I ran PBE calculations in CP2K for 16 films with (001) faces. The table gives their density of states near the Fermi level and work function.

```
crystal,crystal structure,film,DOS within 0.2 eV of the Fermi level (states/eV per atom),work function (eV)
Pd2Pt(001),I4/mmm,5.9 Å,2.245,5.0
PdWSi(001),Pnma,11.2 Å,0.537,4.7
WMo(001),Imma,17.8 Å,0.640,4.6
NiCu4(001),C2/m,5.4 Å,0.559,4.6
Ta3SiGe5(001),C2,20.3 Å,0.474,4.4
WSiGe(001),–,"8 Å, Ge at the surface",0.586,4.3
ZrC(001),–,"12 Å, Zr at the surface",0.169,4.3
TiSi(001),Pnma,7.5 Å,1.047,4.2
Zr2Hf3Ge10(001),–,"9 Å, Zr at the surface",0.324,4.0
TiSe(001),Pnma,9.4 Å,1.151,4.0
NbC(001),rock salt,13.5 Å,0.340,3.9
AlNi3B2(001),–,"9 Å, Al at the surface",0.438,3.9
Ta(001),–,"13 Å, Ta at the surface",0.958,3.9
Nb(001),–,"12 Å, Nb at the surface",1.300,3.5
Co(001),fcc,3.5 Å,0.965,3.1
TiN(001),rock salt,8.3 Å,0.526,2.8
```

The highest density of states near the Fermi level belongs to Pd2Pt(001), with 2.245 states/eV per atom. The lowest belongs to ZrC(001), with 0.169 states/eV per atom. Work function and density of states near the Fermi level don't seem to be related here in any clear way.